The table lists the density, lattice parameter a and formation energy of 9 crystals of space group P-4m2 that contain arsenic, calculated with PBE+D3 in CP2K. Note on the mass column: these values follow from the formulas and are not calculated results.

| crystal | mean atomic mass (u) | density (g/cm³) | a (Å) | formation energy (eV/atom) |
|---|---|---|---|---|
| In2SbAs | 106.6 | 5.45 | 4.5163 | -0.1740 |
| GaIn3Sb2As2 | 100.9 | 5.41 | 4.4390 | -0.1762 |
| Ga2SbAs | 84.0 | 5.26 | 4.2202 | -0.2383 |
| GaInAs2 | 83.6 | 5.28 | 4.1946 | -0.2929 |
| AlGaIn2As4 | 78.3 | 4.99 | 4.1876 | -0.3105 |
| GaIn3As2P2 | 78.2 | 4.97 | 4.1891 | -0.2828 |
| Al2SbAs | 62.7 | 3.94 | 4.2120 | -0.3032 |
| Mg2CdAs2 | 62.2 | 4.71 | 3.9199 | -0.3803 |
| Mg2CdAsP | 53.4 | 4.24 | 3.8639 | -0.3643 |

Crystals with a larger lattice parameter a tend to have a higher formation energy as well, though not without exception. Compare Al2SbAs with GaIn3As2P2: the lattice parameter a is larger for Al2SbAs (4.2120 Å) than for GaIn3As2P2 (4.1891 Å), while the formation energy of Al2SbAs (-0.3032 eV/atom) is lower than that of GaIn3As2P2 (-0.2828 eV/atom). This is an exception to the tendency. Averaged over the 4 crystals that contain antimony, the formation energy comes to -0.2229 eV/atom, compared with -0.3262 eV/atom for the rest. Of the crystals in the table, In2SbAs has the highest formation energy (-0.1740 eV/atom) and Mg2CdAs2 has the lowest formation energy (-0.3803 eV/atom).